Computed Poisson's ratio, density and transverse speed of sound for crystals that contain barium

The Poisson's ratio, density and transverse speed of sound in this table rest on calculations with r2SCAN+D3(BJ)-ATM in the unnamed code and cover 9 crystals that contain barium.

```
crystal             Poisson's ratio  density (g/cm³)  transverse speed of sound (km/s)
BaAg2GeSe4 (I222)             0.321              5.8                             1.663
BaLiAgGeSe4 (I-4)             0.307              5.1                             1.868
BaLi2GeSe4 (I-42m)            0.274              4.4                             2.133
KBa4P3O (I4/mcm)              0.252              4.4                             2.179
KBa4Sb3O (I4/mcm)             0.230              5.0                             1.960
Ba2NbAlO6 (P4/mmm)            0.228              6.4                             4.248
KBa4Bi3O (I4/mcm)             0.226              6.0                             1.720
Ba2TaAlO6 (P4/mmm)            0.225              7.5                             3.982
Ba2AlSbO6 (P4/mmm)            0.213              6.8                             4.092
```

The 3 crystals that contain aluminium have a mean density of 6.9 g/cm³, the others a mean of 5.1 g/cm³. Crystals with a higher density tend to have a lower Poisson's ratio, though not in every case. BaAg2GeSe4 runs against this trend. Its density is higher than that of KBa4P3O (5.8 g/cm³ against 4.4 g/cm³), yet its Poisson's ratio is higher (0.321 against 0.252).